The following table gives the effective electron mass and mean nearest-neighbour distance for 9 crystals of space group I-4m2. The values are results of r2SCAN calculations run in VASP 6.6.1.

```
crystal     electron mass (mₑ)  mean nearest-neighbour distance (Å)
ScAl2InN4                  0.5                               2.0307
Cd4HgSe5                   0.1                               2.6602
Mg3Hg2Te5                  0.1                               2.8103
Al2GaAs2P                  0.3                               2.4181
Sc2H2C                     1.9                               2.0304
Ga2BP3                     0.3                               2.1995
Al2GaSbAs2                 0.2                               2.5077
AlGa2As2N                  0.1                               2.2494
Ga4InP5                    0.3                               2.3848
```

Of all crystals listed, Mg3Hg2Te5 shows the largest mean nearest-neighbour distance (2.8103 Å). At the other end of the range stands Sc2H2C, with 2.0304 Å. Crystals with a larger mean nearest-neighbour distance tend to have a smaller effective electron mass, although the relation is not strict.

A counterexample is provided by Al2GaAs2P and AlGa2As2N. The former has the larger mean nearest-neighbour distance, 2.4181 Å as opposed to 2.2494 Å, but the larger effective electron mass, 0.3 mₑ as opposed to 0.1 mₑ. The crystals ScAl2InN4 and Sc2H2C have nearly the same mean nearest-neighbour distance (2.0307 Å and 2.0304 Å) but clearly different values of effective electron mass (0.5 mₑ and 1.9 mₑ).